Listed here are the defect formation energy and gap between filled and empty levels of 10 point defects in crystals that contain selenium, each value calculated with PBE in Quantum ESPRESSO 7.5.

| crystal | crystal structure | defect | defect formation energy (eV) | gap between filled and empty levels (eV) |
|---|---|---|---|---|
| KNaLi2Se2 | P4mm | K-on-Na antisite, cell of 24 atoms | -0.204 | 2.3 |
| CsAuSe | Cmcm | Cs-on-Au antisite, cell of 24 atoms | -0.225 | 1.7 |
| BiSbTe2Se | – | Te-on-Se antisite, sheet, cell of 35 atoms | 0.418 | 0.7 |
| Sc4Te3Se3 | – | Te-on-Se antisite (6-fold site), sheet, cell of 20 atoms | 0.819 | 0.6 |
| PbSe | rock salt | O interstitial, cell of 33 atoms | -0.229 | 0.4 |
| Zn2SeS | R3m | H interstitial, cell of 29 atoms | 2.054 | 0.0 |
| ZnSe | wurtzite | Zn interstitial, cell of 37 atoms | 3.795 | 0.0 |
| Y2SeO2 | P-3m1 | Cu interstitial, cell of 31 atoms | 3.043 | 0.0 |
| ZnCd4TeSe4 | R3m | Cd vacancy (site 1 of 4), cell of 29 atoms | 2.114 | 0.0 |
| GeSb2Te3Se | – | Ge-on-Te antisite (next to 3 Ge and 3 Sb), sheet, cell of 28 atoms | 1.280 | 0.0 |

A mean gap between filled and empty levels of 0.0 eV is found for the 3 crystals that contain zinc, against 0.8 eV for the remaining ones. In most pairs of crystals, the one with the larger gap between filled and empty levels has the lower defect formation energy. The tendency does not hold for the K-on-Na antisite in KNaLi2Se2 and the O interstitial in PbSe. The gap between filled and empty levels of the K-on-Na antisite in KNaLi2Se2 is larger (2.3 eV against 0.4 eV), but its defect formation energy (-0.204 eV) is higher than that of the O interstitial in PbSe (-0.229 eV). The defects are neutral, and their energies are for atoms exchanged with the pure elements.